Below are 6 crystals of three elements. The birefringence, band gap and density in the table come from PBEsol calculations run in VASP 6.6.1.

```
crystal                   birefringence, extraordinary less ordinary index  band gap (eV)  density (g/cm³)
K2TeO3 (P-3)                                                        -0.065            3.5            3.534
Ca2OsH6 (Fm-3m)                                                      0.000            2.6            5.011
KPbF3 (cubic perovskite)                                             0.000            2.7            4.651
Mg2TiO4 (spinel)                                                     0.000            4.5            3.627
K2HgO2 (I4/mmm)                                                      0.224            2.2            4.886
AlAgS2 (P6_3/mmc)                                                    0.243            1.6            4.288
```

AlAgS2 sits at the low end with a band gap of 1.6 eV, and Mg2TiO4 at the high end with 4.5 eV. There is a tendency for the band gap to be smaller where the birefringence is higher. The trend breaks for Mg2TiO4 and K2TeO3. Although Mg2TiO4 has the higher birefringence of the two (0.000 and -0.065), its band gap is larger, at 4.5 eV against 3.5 eV. Band gaps from PBEsol usually fall short of the measured ones.